## Calculated minimum optical phonon frequency and density of states near the Fermi level of crystals of space group Amm2

Calculations with PBEsol in GPAW provided the minimum optical phonon frequency and density of states near the Fermi level of 6 crystals of space group Amm2, which are presented in the following table. The column for mean atomic mass is derived from the chemical formulae rather than from the calculations.

| crystal | mean atomic mass (u) | min. optical phonon at Γ (cm⁻¹) | DOS within 0.2 eV of the Fermi level (states/eV per atom) |
|---|---|---|---|
| TiCrH | 33.6 | 181 | 0.770 |
| TiTaGe2 | 93.5 | 95 | 0.475 |
| HfTiGe2 | 92.9 | 41 | 0.454 |
| TaNbB2 | 73.9 | 204 | 0.221 |
| W2Si3Ge | 87.4 | 137 | 0.115 |
| B4BiP3 | 43.1 | 99 | 0.029 |

In the majority of cases, the crystals of higher mean atomic mass are those of lower minimum optical phonon frequency. TiTaGe2 and HfTiGe2 go against this tendency. TiTaGe2 has the higher mean atomic mass of the two (93.5 u against 92.9 u). Yet its minimum optical phonon frequency is higher: 95 cm⁻¹ against 41 cm⁻¹. The minimum optical phonon frequency ranges from 41 cm⁻¹ for HfTiGe2 to 204 cm⁻¹ for TaNbB2.